Minimum direct gaps of crystals of space group I4/mmm that contain oxygen

This report covers 13 crystals of space group I4/mmm that contain oxygen. Their minimum direct gaps were obtained from HSE06 calculations carried out with the unnamed plane-wave code. The crystal structures were relaxed beforehand with r2SCAN, a different method from the one used for these values. We list the mean atomic mass as well, but it is fixed by the formula and not computed in these runs.

<table>
<tr><th>crystal</th><th>minimum direct gap (eV)</th><th>mean atomic mass (u)</th></tr>
<tr><td>Ba2SnO4</td><td>4.724</td><td>65</td></tr>
<tr><td>Ba2PbO4</td><td>3.106</td><td>78</td></tr>
<tr><td>Ba3In2O6</td><td>2.838</td><td>67</td></tr>
<tr><td>Ta2O5</td><td>3.135</td><td>63</td></tr>
<tr><td>Zr3HfO8</td><td>5.030</td><td>48</td></tr>
<tr><td>Sr3Hf2O7</td><td>5.475</td><td>61</td></tr>
<tr><td>In2Sn3O6</td><td>0.902</td><td>62</td></tr>
<tr><td>In2Pb3O6</td><td>2.209</td><td>86</td></tr>
<tr><td>In2Ge3O6</td><td>1.760</td><td>49</td></tr>
<tr><td>Ba2HfO4</td><td>5.053</td><td>74</td></tr>
<tr><td>Ba2GeO4</td><td>4.563</td><td>59</td></tr>
<tr><td>Zr3TiO8</td><td>3.317</td><td>37</td></tr>
<tr><td>Sr3Sn2O7</td><td>4.385</td><td>51</td></tr>
</table>

Among these crystals, In2Sn3O6 has the smallest minimum direct gap, 0.902 eV, while Sr3Hf2O7 has the largest minimum direct gap, 5.475 eV. The mean atomic mass does not follow the minimum direct gap in any clear way across these crystals. Of the crystals in the table, 4 contain indium. Their mean minimum direct gap is 1.927 eV, while the others have a mean of 4.310 eV.